A computational survey of lattice parameter a and lattice parameter b in crystals of space group Cm that contain bromine

The lattice parameter a and lattice parameter b of 8 crystals of space group Cm that contain bromine were determined by PBEsol calculations in Quantum ESPRESSO and are presented below. The mean atomic mass is fixed by the chemical formula and therefore does not depend on the calculations.

| crystal | a (Å) | b (Å) | mean atomic mass (u) |
|---|---|---|---|
| Cs2IBrO6 | 6.55 | 6.458 | 56.9 |
| Li4Sb3Br3 | 6.63 | 7.004 | 63.3 |
| Na4Sb3Br3 | 6.98 | 7.430 | 69.7 |
| Cs2Ge2Br3Cl3 | 7.66 | 7.644 | 75.7 |
| Rb4Sb3Br3 | 7.80 | 8.342 | 94.7 |
| RbGeI2Br | 8.46 | 8.270 | 98.4 |
| CsGeI2Br | 8.44 | 8.271 | 107.8 |
| TlGeI2Br | 8.68 | 8.126 | 122.1 |

- The lattice parameter a ranges from 6.55 Å for Cs2IBrO6 to 8.68 Å for TlGeI2Br.
- A larger lattice parameter a is, for the most part, accompanied by a higher mean atomic mass.
- This tendency is not without exceptions. Although RbGeI2Br has the larger lattice parameter a (8.46 Å against 8.44 Å for CsGeI2Br), its mean atomic mass of 98.4 u is lower than that of CsGeI2Br, 107.8 u.